This table lists the maximum shift of a host atom and outward shift of the neighbours of 13 point defects in crystals that contain sulfur, calculated with MACE-MPA-0 in MACE 0.3.16.

```
crystal    crystal structure                                                     defect  max. shift of a host atom (Å)  mean outward shift of neighbours (Å)
CsLuS2              P6_3/mmc                               Lu vacancy, cell of 31 atoms                           0.19                                 0.185
AgGaS2                 I-42d                               Ag vacancy, cell of 31 atoms                           0.13                                -0.115
Mg4Te3S                 P3m1                 Mg vacancy (site 2 of 4), cell of 31 atoms                           0.21                                 0.151
B6SeC3S2                   –                  Se-on-S antisite, sheet, cell of 36 atoms                           0.06                                 0.050
NbWS4                      –  S vacancy (next to 1 Nb and 2 W), sheet, cell of 35 atoms                           0.35                                 0.191
SnPb2TeS2               P3m1                         S-on-Sn antisite, cell of 24 atoms                           0.21                                 0.104
NaCu4S4                P-3m1           S-on-Cu antisite (3-fold site), cell of 36 atoms                           0.15                                 0.136
HfSeS                      –                  S-on-Se antisite, sheet, cell of 36 atoms                           0.03                                -0.017
Co2NiS4               spinel                               Co vacancy, cell of 27 atoms                           0.07                                 0.059
In4Se3S3                 R32                         S-on-Se antisite, cell of 30 atoms                           0.12                                -0.084
ZnS              zinc blende                                S vacancy, cell of 31 atoms                           0.55                                -0.294
ZrS2                       –                  S-on-Zr antisite, sheet, cell of 36 atoms                           0.22                                 0.001
Sb2AsS2                 C2/m                        Sb-on-As antisite, cell of 30 atoms                           0.13                                 0.120
```

For this set, the maximum shift of a host atom and the outward shift of the neighbours look largely unrelated. At 0.191 Å, the outward shift of the neighbours of the S vacancy in NbWS4 is the largest outward shift of the neighbours here. The smallest outward shift of the neighbours is that of the S vacancy in ZnS, at -0.294 Å.